# Computed electron affinity, ionisation energy and minimum direct gap of selected films that contain phosphorus

The table below gives the electron affinity, ionisation energy and minimum direct gap of 11 films that contain phosphorus, all calculated with PBE in SIESTA. The crystal structures had previously been relaxed with PBEsol.

| crystal | crystal structure | film | electron affinity (eV) | ionisation energy (eV) | minimum direct gap (eV) |
|---|---|---|---|---|---|
| GaPO4(100) | I-4 | 9.9 Å | 5.13 | 8.43 | 3.299 |
| Ga3As2P(11-20) | P3m1 | 7.9 Å | 3.87 | 4.97 | 1.543 |
| GaIn2P3(100) | I-4m2 | 8.1 Å | 3.90 | 5.11 | 1.479 |
| BaP2C(10-10) | R-3m | 4.5 Å | 2.73 | 4.06 | 1.459 |
| Al2Ga4BiSbP4(11-20) | – | 8 Å, Bi at the surface | 3.75 | 4.63 | 1.230 |
| Al4GaSb4P(11-20) | R3m | 8.5 Å | 3.98 | 4.75 | 1.155 |
| Na3AlP2(001) | Ibam | 6.7 Å | 2.68 | 3.67 | 1.041 |
| GaIn4P5(100) | Imm2 | 6.1 Å | 4.50 | 5.10 | 0.793 |
| AlGa2P3(100) | Imm2 | 5.8 Å | 4.99 | 5.40 | 0.716 |
| Al2In3P5(11-20) | R3m | 6.1 Å | 4.72 | 5.32 | 0.669 |
| InBP2(11-20) | R3m | 5.4 Å | 3.90 | 4.11 | 0.439 |

The ionisation energy is highest for GaPO4(100) and lowest for Na3AlP2(001), the two values being 8.43 eV and 3.67 eV. As a rule, though not without exceptions, the crystals whose electron affinity is larger also have the higher ionisation energy.

The tendency does not hold for Al4GaSb4P(11-20) and GaIn2P3(100). With an electron affinity of 3.98 eV, Al4GaSb4P(11-20) exceeds GaIn2P3(100) (3.90 eV), while its ionisation energy of 4.75 eV is lower than the 5.11 eV of GaIn2P3(100). Among the entries, 7 crystals contain gallium. Their mean ionisation energy is 5.48 eV, while that of the others is 4.29 eV.